Calculated formation energy, lattice parameter a and density of crystals of space group Pmm2 that contain sulfur

For 7 crystals of space group Pmm2 that contain sulfur we calculated the formation energy, lattice parameter a and density with r2SCAN+D3(BJ), using the unnamed code. The results are collected in the table below. The mean atomic mass given in the table is derived from the composition alone and is not a result of the calculations.

| crystal | mean atomic mass (u) | formation energy (eV/atom) | a (Å) | density (g/cm³) |
|---|---|---|---|---|
| TiReW2S8 | 71.5 | −0.95 | 3.219 | 6.6 |
| TiReWMoS8 | 64.2 | −0.97 | 3.219 | 6.0 |
| TiReMo2S8 | 56.9 | −0.99 | 3.218 | 5.3 |
| WMo3S8 | 60.7 | −1.05 | 3.169 | 5.6 |
| NbMo3S8 | 53.1 | −1.11 | 3.214 | 4.9 |
| TaMo3S8 | 60.4 | −1.11 | 3.213 | 5.5 |
| Nb2WMoS8 | 60.2 | −1.15 | 3.258 | 5.3 |

The largest lattice parameter a in the table is that of Nb2WMoS8 (3.258 Å), and the smallest is that of WMo3S8 (3.169 Å). The lattice parameter a gives no useful indication of the mean atomic mass for the crystals listed here. With lattice parameters a of 3.219 Å and 3.218 Å, TiReW2S8 and TiReMo2S8 are nearly matched, but the mean atomic mass of TiReW2S8 is 71.5 u and that of TiReMo2S8 is 56.9 u.